**A table of minimum direct gap, lattice parameter a and lattice parameter b for crystals of space group Pnc2**

The minimum direct gap, lattice parameter a and lattice parameter b shown below were not measured but calculated, with PBE in GPAW, for 6 crystals of space group Pnc2.

| crystal | minimum direct gap (eV) | a (Å) | b (Å) |
|---|---|---|---|
| GeSnO4 | 1.12 | 5.0630 | 4.60 |
| TiGeO4 | 2.60 | 4.8996 | 4.52 |
| SiGeO4 | 2.82 | 4.7000 | 4.25 |
| HfSnO4 | 2.84 | 5.2746 | 4.90 |
| HfGeO4 | 2.92 | 4.9928 | 4.81 |
| HfTiO4 | 3.12 | 5.0763 | 4.79 |

Reading down the column, we find that the lattice parameter a is largest for HfSnO4, at 5.2746 Å, and smallest for SiGeO4, at 4.7000 Å. There is a clear trend between the lattice parameter a and the lattice parameter b. On the whole, the crystals with a larger lattice parameter a also show a larger lattice parameter b.

An exception can be found in GeSnO4 and HfGeO4. With 5.0630 Å, GeSnO4 has a larger lattice parameter a than HfGeO4 with 4.9928 Å, yet its lattice parameter b (4.60 Å) is smaller than the lattice parameter b of HfGeO4 (4.81 Å). The mean lattice parameter a is 5.1146 Å for the 3 crystals that contain hafnium and 4.8875 Å for the crystals that remain.